**Computed band gaps across crystals that contain tellurium**

For this exercise we computed the band gaps of 6 crystals that contain tellurium with B3LYP, using VASP, and collected the results in the following table. The structures entering these calculations come from an earlier relaxation with HSE06. The column with the mean atomic mass is derived from the formula and does not come from the calculations.

| crystal | structure | band gap (eV) | mean atomic mass (u) |
|---|---|---|---|
| ZnAg2SiTe4 | I-4 | 1.791 | 102.45 |
| MgAg2SiTe4 | I-4 | 2.079 | 97.32 |
| AlCuTe2 | I-42d | 2.514 | 86.43 |
| In2TeS4 | I4/m | 2.897 | 69.35 |
| In6Te2SeS12 | I4/m | 2.817 | 67.04 |
| In6TeSe2S12 | I4/m | 2.764 | 64.72 |

The band gap ranges from 1.791 eV for ZnAg2SiTe4 up to 2.897 eV for In2TeS4. As a rule, though not without exceptions, the crystals whose band gap is larger are those whose mean atomic mass is lower.

You can see an exception in In2TeS4 and In6TeSe2S12: In2TeS4 has the larger band gap of the two, 2.897 eV compared with 2.764 eV, and still its mean atomic mass (69.35 u) is higher than that of In6TeSe2S12 (64.72 u). Grouping the crystals gives the following means for the band gap: 2.826 eV for the 3 that contain indium, and 2.128 eV for the remainder.